These are calculated values, not measured ones: maximum atomic spin moment and formation energy for 9 crystals that contain tellurium, computed with PBE using VASP.

```
crystal                     max. spin moment of an atom (μB)  formation energy (eV/atom)
MnHg5Te4Se2 (Cm)                                         4.2                     -0.1823
Cd2FeAgTe4 (Cm)                                          3.2                     -0.1580
Al3Fe3Te4O4 (R3m)                                        3.1                     -0.6691
CsFeTe2 (C2/c)                                           3.0                     -0.5224
LuFeTe3 (cubic perovskite)                               2.3                      0.0044
CdCoTe2 (P-4m2)                                          1.9                     -0.0974
Co2TeO (C2/m)                                            1.8                     -0.0245
FeCo3Te8 (R-3)                                           0.6                     -0.1576
NiCu2Te3 (P-6m2)                                         0.1                      0.0093
```

The maximum atomic spin moment ranges from 0.1 μB for NiCu2Te3 up to 4.2 μB for MnHg5Te4Se2. The formation energy and the maximum atomic spin moment tend to move in opposite directions in this table. LuFeTe3 has a higher formation energy than FeCo3Te8 (0.0044 eV/atom vs. -0.1576 eV/atom), yet the maximum atomic spin moment of LuFeTe3 is larger: 2.3 μB vs. 0.6 μB. MnHg5Te4Se2 and Al3Fe3Te4O4 are another exception: MnHg5Te4Se2 has the higher formation energy (-0.1823 eV/atom against -0.6691 eV/atom), yet its maximum atomic spin moment is larger, at 4.2 μB compared with 3.1 μB for Al3Fe3Te4O4. A close match in formation energy does not mean a close maximum atomic spin moment. Cd2FeAgTe4 and FeCo3Te8 have -0.1580 eV/atom and -0.1576 eV/atom, but 3.2 μB and 0.6 μB. The 3 crystals that contain cobalt have a mean maximum atomic spin moment of 1.4 μB, against 2.6 μB for the rest.